In this experiment 19 crystals of space group Pnma were calculated with PBEsol in VASP, and their Grüneisen parameter and Young's modulus are set out below.

| crystal | Grüneisen parameter at 300 K | Young's modulus (GPa) |
|---|---|---|
| ZrNiSi | 1.647 | 265.1 |
| Sr2Si | 1.198 | 45.9 |
| LaSi | 1.175 | 106.5 |
| Sr2Sn | 1.005 | 37.0 |
| TlAgS | 0.870 | 32.1 |
| HfPdSi | 1.848 | 258.8 |
| TaPtSi | 2.272 | 224.3 |
| HfWSi | 1.615 | 293.1 |
| PdSi | 1.741 | 178.5 |
| CuAsS | 0.956 | 83.0 |
| LuPtSi | 1.825 | 185.1 |
| NiB | 1.838 | 318.2 |
| Sr2Ge | 1.243 | 43.4 |
| HfRuSi | 1.562 | 237.3 |
| BaH2 | 0.806 | 42.8 |
| ZrPtSi | 1.938 | 280.0 |
| TiPtSi | 1.850 | 269.1 |
| PbCl2 | 1.393 | 28.0 |
| TiNiSi | 1.614 | 279.8 |

The largest Grüneisen parameter belongs to TaPtSi (2.272) and the smallest to BaH2 (0.806). On the whole, the Grüneisen parameter is larger where the Young's modulus is higher.

An exception is HfWSi: its Young's modulus is higher than that of TaPtSi (293.1 GPa against 224.3 GPa), yet its Grüneisen parameter is smaller (1.615 against 2.272). Substituting one element down its group changes the Grüneisen parameter irregularly: Sr2Si 1.198, Sr2Ge 1.243, Sr2Sn 1.005. A mean Grüneisen parameter of 1.971 is found for the 4 crystals that contain platinum, and of 1.367 for the rest.